Calculated substitution energy and maximum atomic spin moment for vanadium-doped crystals

The table below lists substitution energy and maximum atomic spin moment for 11 vanadium-doped crystals. All values were calculated with PBE in Quantum ESPRESSO.

```
crystal    crystal structure                            defect  substitution energy (eV)  max. spin moment of an atom (μB)
TiAl4Cu               P4/nmm         V-doped, cell of 24 atoms                      0.44                             0.049
HfGeSn2N4                 Cm         V-doped, cell of 32 atoms                     -1.35                             0.570
Li4TiO4                 Cmcm         V-doped, cell of 36 atoms                      2.33                             0.684
TiGeO4                  Cmmm         V-doped, cell of 24 atoms                      2.18                             0.688
MgTiO3                   R-3         V-doped, cell of 40 atoms                      2.48                             0.707
SiC                   P6_3mc         V-doped, cell of 48 atoms                      2.16                             0.744
Si3N4                  I-43d         V-doped, cell of 28 atoms                      1.54                             0.747
ScN                rock salt         V-doped, cell of 32 atoms                      2.07                             0.823
Sn2Se3S                    –  V-doped, sheet, cell of 36 atoms                     -0.22                             0.974
CrC                rock salt         V-doped, cell of 32 atoms                     -1.05                             1.311
HgTe                  P3_121         V-doped, cell of 24 atoms                      0.46                             2.361
```

Sorting by maximum atomic spin moment doesn't bring the substitution energy into any clear order. The largest maximum atomic spin moment belongs to V-doped HgTe, with 2.361 μB. The smallest belongs to V-doped TiAl4Cu, with 0.049 μB. Split the table by whether the crystals contain titanium. The 4 that do average 0.532 μB in maximum atomic spin moment, the others 1.076 μB. Each defect is neutral. Its energy is for atoms exchanged with the pure elements.